### Crystals that contain barium compared by maximum zone-centre phonon frequency without LO shift, density and transverse speed of sound

Below are 12 crystals that contain barium. For each, maximum zone-centre phonon frequency without LO shift, density and transverse speed of sound were computed with MACE-MPA-0 in MACE. Some of these crystals exist only on paper. Calculations of this kind do not show which ones can be made.

| crystal | max. phonon at Γ, no LO shift (cm⁻¹) | density (g/cm³) | transverse speed of sound (km/s) |
|---|---|---|---|
| Ba2LaCu2BiO7 (Pmm2) | 518 | 7.02 | 2.563 |
| BaTiS3 (R3m) | 344 | 4.08 | 2.141 |
| Ba2SrPb3O9 (Pm) | 575 | 7.66 | 1.705 |
| Ba2FeBiO6 (Fm-3m) | 614 | 7.13 | 2.981 |
| Ba3Nb2SnO9 (P4/mmm) | 523 | 6.53 | 3.368 |
| BaZrPI (R3m) | 264 | 5.42 | 1.847 |
| Ba2ZrPbO6 (Fm-3m) | 712 | 6.98 | 3.091 |
| Ba4TaGaO8 (C2/m) | 677 | 6.73 | 2.695 |
| BaLi9Co2 (P6/mmm) | 338 | 2.27 | 2.134 |
| Ba3ZrHf2O9 (P4/mmm) | 736 | 7.38 | 3.546 |
| Ba5Si3 (I4/mcm) | 338 | 4.32 | 1.687 |
| BaPd2P2 (I4/mmm) | 289 | 7.09 | 2.191 |

Where the maximum zone-centre phonon frequency without LO shift is higher, the transverse speed of sound is mostly higher too. Compare Ba2SrPb3O9 with BaPd2P2. The maximum zone-centre phonon frequency without LO shift is 575 cm⁻¹ for Ba2SrPb3O9 and 289 cm⁻¹ for BaPd2P2. The transverse speed of sound is 1.705 km/s and 2.191 km/s. So Ba2SrPb3O9 has the higher maximum zone-centre phonon frequency without LO shift and yet the lower transverse speed of sound. A further exception: Ba4TaGaO8 has a higher maximum zone-centre phonon frequency without LO shift than Ba3Nb2SnO9 (677 cm⁻¹ vs. 523 cm⁻¹), but its transverse speed of sound is lower (2.695 km/s vs. 3.368 km/s). Ba2LaCu2BiO7 and Ba3Nb2SnO9 have nearly the same maximum zone-centre phonon frequency without LO shift, 518 cm⁻¹ and 523 cm⁻¹. Their transverse speed of sound differs clearly, 2.563 km/s against 3.368 km/s.